Table contents: mean nearest-neighbour distance and density of 15 crystals of space group I422, from PBE calculations performed with VASP.

| crystal | mean nearest-neighbour distance (Å) | density (g/cm³) |
|---|---|---|
| Hf4AlGa | 2.801 | 11.172 |
| Al4CuPt | 2.588 | 6.478 |
| YAl3Te4 | 2.876 | 5.259 |
| MnRuSn4 | 2.808 | 8.682 |
| Zr4CoAg | 2.782 | 7.433 |
| BaSrCu4B4O12 | 1.608 | 3.962 |
| Ta2Se8I | 2.545 | 5.974 |
| CaPbB4C4 | 1.805 | 4.794 |
| MnIn4Au | 2.891 | 8.876 |
| YIn3Te4 | 3.124 | 6.605 |
| HgPdPb4 | 3.077 | 11.566 |
| Al4CoPt | 2.554 | 6.549 |
| AuRhPb4 | 3.011 | 12.593 |
| MnAl4Au | 2.626 | 6.070 |
| Zr4CoAu | 2.785 | 8.669 |

The data show a general trend of density rising with mean nearest-neighbour distance. For YIn3Te4 and Hf4AlGa the trend does not hold: YIn3Te4 has the larger mean nearest-neighbour distance (3.124 Å, 2.801 Å for Hf4AlGa), and its density of 6.605 g/cm³ is lower than the 11.172 g/cm³ of Hf4AlGa. YAl3Te4 and MnIn4Au have nearly equal mean nearest-neighbour distance (2.876 Å and 2.891 Å) but clearly different density (5.259 g/cm³ and 8.876 g/cm³). The density averages 9.651 g/cm³ over the 3 entries that contain lead and 7.144 g/cm³ over all other entries. Measured volumes are usually slightly smaller than those from PBE, which makes the computed densities slightly too low.